**Computed interlayer binding energy and band gap across sheets that contain gallium**

In this experiment the interlayer binding energy and band gap of 11 sheets that contain gallium were computed with PBE+D3(BJ), and VASP 6.6.1 was used for all runs. The table collects the results.

```
crystal,form,binding energy of the two layers (J/m²),band gap (eV)
GaSbTeSe2,"parallel, Se over Se",0.4445,0.00
Ga2TeSe,"parallel, Se over a hollow",0.2978,0.91
GaSe,"parallel, Se over a hollow",0.2941,1.49
GaInSe2,"parallel, Se over Ga",0.2927,1.01
GaInTeS,"turned 180°, S over Ga",0.2926,1.03
GaCBr,"parallel, Br over C",0.2882,0.00
GaSbSe2S,"turned 180°, Se over S",0.2283,0.49
GaS,"turned 180°, S over S",0.1950,2.25
GaTe,"turned 180°, Te over Te",0.1882,1.16
GaInTeSe,"turned 180°, Te over Se",0.1879,1.14
GaIn2Se4,"parallel, Se over Se",0.1833,0.00
```

For this set of crystals, knowing the band gap says little about the interlayer binding energy.